Listed here are distance to the site's neighbours, substitution energy, change in volume per atom and maximum atomic spin moment for 8 point defects in crystals that contain ruthenium. They were obtained from calculations with the unnamed code at the PBEsol level.

| crystal | crystal structure | defect | mean distance to neighbours (Å) | substitution energy (eV) | change in volume (%) | max. spin moment of an atom (μB) |
|---|---|---|---|---|---|---|
| SrRuO3 | Imma | Ca-doped, cell of 30 atoms | 2.385 | 0.072 | -0.871 | 0.941 |
| Sr2RuSnO6 | I4/m | V-doped, cell of 40 atoms | 1.912 | -4.812 | -0.810 | 0.980 |
| Ba2TiRuO6 | Fm-3m | V-doped, cell of 40 atoms | 1.939 | 1.966 | -0.690 | 1.048 |
| SrRuTeO6 | P312 | N-doped, cell of 27 atoms | 1.953 | 3.029 | 0.727 | 1.275 |
| TiNbRu2 | P4/mmm | Co-doped, cell of 32 atoms | 2.639 | 0.369 | -0.460 | 1.360 |
| Ba2LaRuO6 | R-3 | F-doped, cell of 30 atoms | 2.146 | -1.317 | 0.573 | 1.537 |
| CoNi4Ru3 | P2/m | Cu-doped, cell of 32 atoms | 2.567 | 0.434 | 0.315 | 1.762 |
| NiRuSi | Pm | Mn-doped, cell of 24 atoms | 2.612 | 0.504 | 0.645 | 2.582 |

A larger maximum atomic spin moment mostly goes with a larger change in volume per atom in this set. A counterexample is Cu-doped CoNi4Ru3 against N-doped SrRuTeO6: its maximum atomic spin moment is larger (1.762 μB against 1.275 μB), but its change in volume per atom of 0.315 % is smaller than the 0.727 % of N-doped SrRuTeO6. Of the crystals listed, N-doped SrRuTeO6 has the largest change in volume per atom, at 0.727 %, and Ca-doped SrRuO3 the smallest, at -0.871 %.

All defects are treated as neutral, with energies for atoms exchanged with the pure elements.